Calculated volume per atom and band gap of crystals that contain scandium

The volume per atom and band gap of 10 crystals that contain scandium were computed at the PBEsol level with Quantum ESPRESSO 7.5. The table below gives the results.

| crystal | structure | volume per atom (Å³) | band gap (eV) |
|---|---|---|---|
| Sc3BN4 | C2/m | 10.05 | 0.2 |
| ScVAl2 | Pmmm | 16.15 | 0.0 |
| ScRu | CsCl type | 15.88 | 0.0 |
| BaCaScTaO6 | F-43m | 13.29 | 3.1 |
| La2ScTl9 | P-3m1 | 26.45 | 0.0 |
| ScGa2N3 | Immm | 10.06 | 1.7 |
| Sc3TiRu4 | Im-3m | 15.35 | 0.0 |
| Sc2AlGa2N5 | R-3m | 9.89 | 1.1 |
| Sc2AlN3 | P3m1 | 12.95 | 2.6 |
| MgSc2V2Cd | Cmmm | 18.59 | 0.0 |

Crystals with a larger band gap mostly had a smaller volume per atom. An exception appeared between BaCaScTaO6 and Sc3BN4. The band gap was 3.1 eV for BaCaScTaO6 and 0.2 eV for Sc3BN4, but the volume per atom was 13.29 Å³ and 10.05 Å³, so the volume per atom of BaCaScTaO6 was larger.